## Results for crystals of space group P4/nmm that contain arsenic: lattice parameter c and minimum optical phonon frequency

The table below lists the lattice parameter c and minimum optical phonon frequency of 9 crystals of space group P4/nmm that contain arsenic, calculated with PBE in VASP 6.6.1.

```
crystal    c (Å)  min. optical phonon at Γ (cm⁻¹)
MoSiAs      7.77                           122.91
NbSiAs      7.95                           100.45
NaMgAs      7.18                            82.13
TaSiAs      7.93                            90.73
NaZnAs      7.13                            57.15
LiBeAs      6.20                           109.28
WSiAs       7.73                           110.97
LaNiIrAs2   9.74                            33.14
KMgAs       7.87                            97.61
```

With 122.91 cm⁻¹, the minimum optical phonon frequency of MoSiAs is the highest in this table. The minimum optical phonon frequency of LaNiIrAs2, 33.14 cm⁻¹, is the lowest. If you sort the crystals by minimum optical phonon frequency, the lattice parameter c column shows no clear pattern. The 4 crystals that contain silicon have a mean minimum optical phonon frequency of 106.27 cm⁻¹, the others one of 75.86 cm⁻¹.